Calculated Fermi velocity, transverse speed of sound and Poisson's ratio for crystals of three elements

Here are 8 crystals of three elements with their Fermi velocity, transverse speed of sound and Poisson's ratio. These values come from PW91 calculations run in SIESTA 5.4.2. The mean atomic mass isn't a calculated result. It follows directly from the chemical formula.

```
crystal  structure  mean Fermi velocity (×10⁵ m/s)  mean atomic mass (u)  transverse speed of sound (km/s)  Poisson's ratio
AlInBi2       Amm2                             9.2                   140                             1.639            0.285
Al2CuAg       Imm2                             9.2                    56                             2.483            0.337
LuGaIn2     P4/mmm                             7.6                   119                             1.690            0.316
LuIn2Ge     P4/mmm                             7.5                   119                             1.624            0.334
LuIn2Si     P4/mmm                             7.4                   108                             1.756            0.327
Li2InNi      F-43m                             6.6                    47                             2.265            0.311
LaZnPt2     P4/mmm                             6.3                   149                             1.466            0.389
LiLaAg2     P4/mmm                             5.2                    90                             1.673            0.326
```

On the whole, transverse speed of sound and mean atomic mass move in opposite directions here. Where the transverse speed of sound is higher, the mean atomic mass is usually lower. AlInBi2 and LuIn2Ge go against the trend. The transverse speed of sound is higher for AlInBi2 (1.639 km/s versus 1.624 km/s), but the mean atomic mass of AlInBi2 (140 u) is higher than that of LuIn2Ge (119 u).